## Mean nearest-neighbour distance, work function and surface energy of films with (001) faces that contain selenium

Below are the mean nearest-neighbour distance, work function and surface energy of 12 films with (001) faces that contain selenium. All values were calculated with PBEsol, using the unnamed plane-wave code.

| crystal | crystal structure | film | mean nearest-neighbour distance (Å) | work function (eV) | surface energy (J/m²) |
|---|---|---|---|---|---|
| YSe(001) | rock salt | 14.2 Å | 2.799 | 2.8 | 0.50 |
| ThBiSe(001) | P4/nmm | 8.7 Å | 3.113 | 3.3 | 0.71 |
| BaFe2Se3(001) | Pnma | 8.9 Å | 2.452 | 3.9 | 0.55 |
| TiSe(001) | Pnma | 6.2 Å | 2.522 | 4.0 | 1.02 |
| NiSbSe(001) | P2_13 | 6.0 Å | 2.405 | 4.6 | 0.66 |
| IrSnSe(001) | P2_1/c | 8.9 Å | 2.470 | 4.8 | 1.12 |
| MnSe2(001) | Pa-3 | 8.7 Å | 2.363 | 4.8 | 0.73 |
| Te11Se(001) | C2 | 17.7 Å | 2.871 | 4.8 | 0.50 |
| CuPSe(001) | Pnma | 5.4 Å | 2.180 | 4.9 | 1.00 |
| PdSe2(001) | Pa-3 | 12.7 Å | 2.459 | 4.9 | 0.35 |
| NbPSe(001) | Immm | 6.2 Å | 2.486 | 4.9 | 1.24 |
| NbVSe4(001) | P2_1/c | 8.6 Å | 2.385 | 5.0 | 0.68 |

Highest value of surface energy: NbPSe(001), 1.24 J/m². Lowest value: PdSe2(001), 0.35 J/m². Between the surface energy and the work function there is no clear relation in this data.